## Summary of computed densities of states near the Fermi level for crystals of two elements

The table lists the densities of states near the Fermi level of 8 crystals of two elements, calculated with r2SCAN in Quantum ESPRESSO. Prior to these calculations, the structures were relaxed with r2SCAN+D3(BJ). The mean atomic mass in the table was obtained from the chemical formula and was not a result of the calculations.

\begin{tabular}{lrrr}
\hline
crystal & structure & DOS within 0.2 eV of the Fermi level (states/eV per atom) & mean atomic mass (u) \\
\hline
HgS & P3\_121 & 0.3 & 116.33 \\
MoN & P6\_3/mmc & 0.4 & 54.98 \\
HgS & rock salt & 0.4 & 116.33 \\
MoN & WC type & 0.5 & 54.98 \\
TaS2 & P6\_3/mmc & 0.8 & 81.69 \\
YCl & P-3m1 & 1.3 & 62.18 \\
YBr & P-3m1 & 1.4 & 84.41 \\
YI & P-3m1 & 1.5 & 107.90 \\
\hline
\end{tabular}

Of the crystals in the table, YI had the highest density of states near the Fermi level (1.5 states/eV per atom) and HgS (P3_121) the lowest density of states near the Fermi level (0.3 states/eV per atom). The data gave no indication that the density of states near the Fermi level and the mean atomic mass were related.

The mean density of states near the Fermi level was 1.4 states/eV per atom among the 3 crystals that contain yttrium and 0.5 states/eV per atom among those that did not. Replacing one element by the next one down its group increased the density of states near the Fermi level at every step: YCl 1.3 states/eV per atom, YBr 1.4 states/eV per atom, YI 1.5 states/eV per atom.